The following table gives calculated elastic constant C13 and density for 10 crystals of space group P3m1. The calculations used PET-OMat-S and were carried out with UPET 0.3.1.

| crystal | C13 (GPa) | density (g/cm³) |
|---|---|---|
| HfTaNb4N6 | 225 | 10.1 |
| HfNbWC3 | 190 | 11.9 |
| ZrTiTa2Co8 | 109 | 10.5 |
| CuAu2Sn | 88 | 12.5 |
| Y3Sc2GaN6 | 81 | 5.5 |
| EuSiN2 | 76 | 6.1 |
| Mg4ZnHgAs4 | 33 | 5.1 |
| Si6Ge5Sn | 31 | 3.9 |
| Ge3TeSeS | 25 | 5.2 |
| MgZn5Te3Se3 | 24 | 4.9 |

As a tendency, the density is higher for crystals whose elastic constant C13 is higher. The tendency does not hold for HfTaNb4N6 and CuAu2Sn. Although the elastic constant C13 of HfTaNb4N6 is higher (225 GPa compared with 88 GPa), its density, 10.1 g/cm³, is lower than that of CuAu2Sn, 12.5 g/cm³. The elastic constant C13 ranges from 24 GPa for MgZn5Te3Se3 to 225 GPa for HfTaNb4N6.